**Crystals that contain sodium compared by band gap, volume per atom and density**

The table collects PBE+D4 results from the unnamed code for the band gap, volume per atom and density of 8 crystals that contain sodium. We take the mean atomic mass from the formula, so it does not depend on the calculations.

```
crystal,mean atomic mass (u),band gap (eV),volume per atom (Å³),density (g/cm³)
Na2Te (P6_3/mmc),57.86,1.020,27.3,3.521
Na2Se (P6_3/mmc),41.65,1.144,22.7,3.053
NaCuH2O2 (C2),20.09,1.933,11.4,2.939
CsNaH2O2 (Pm),31.65,2.533,19.0,2.766
CsRbNa2H4O4 (Cm),27.70,2.443,17.7,2.601
Na2O (P6_3/mmc),20.66,1.621,13.4,2.558
RbNaH2O2 (Pm),23.75,2.566,16.6,2.372
Na2S (P6_3/mmc),26.01,1.761,20.2,2.142
```

The data show a broad trend in which the mean atomic mass is higher where the volume per atom is larger. The tendency does not hold for Na2S and CsNaH2O2. With a volume per atom of 20.2 Å³, Na2S exceeds CsNaH2O2 (19.0 Å³) in this respect, but its mean atomic mass of 26.01 u is lower than that of CsNaH2O2, which is 31.65 u.

The largest volume per atom belongs to Na2Te, with 27.3 Å³. At the other end, the volume per atom of NaCuH2O2 is smallest, with 11.4 Å³. Separating the 5 crystals that contain oxygen from the rest gives mean values of volume per atom of 15.6 Å³ and 23.4 Å³, respectively.

The band gaps obtained with PBE+D4 usually fall short of measured values.